## Computed density of states near the Fermi level, reflectance at 589 nm and refractive index at 193 nm for crystals that contain oxygen

The table holds 6 crystals that contain oxygen. It lists their density of states near the Fermi level, reflectance at 589 nm and refractive index at 193 nm. VASP 6.6.1 was used to compute these with r2SCAN.

| crystal | DOS within 0.2 eV of the Fermi level (states/eV per atom) | reflectance at 589 nm (%) | refractive index at 193 nm |
|---|---|---|---|
| Cu2PdPtO4 (P2/m) | 0.74 | 67 | 1.052 |
| Co2CuPtO4 (P2/m) | 0.27 | 40 | 1.628 |
| MgW2O6 (P-31m) | 0.71 | 9 | 1.641 |
| Co2CuPdO4 (P2/m) | 0.25 | 38 | 1.738 |
| GaInCuO4 (R3m) | 0.16 | 10 | 1.930 |
| Ba2TiTaO6 (Fm-3m) | 0.23 | 5 | 2.099 |

Cu2PdPtO4 has the highest density of states near the Fermi level in the table, at 0.74 states/eV per atom. GaInCuO4 has the lowest, at 0.16 states/eV per atom. The refractive index at 193 nm mostly falls as the density of states near the Fermi level grows. A few crystals may break this pattern. An exception: MgW2O6 has a density of states near the Fermi level of 0.71 states/eV per atom, above the 0.27 states/eV per atom of Co2CuPtO4. Its refractive index at 193 nm, 1.641, is higher than the 1.628 of Co2CuPtO4.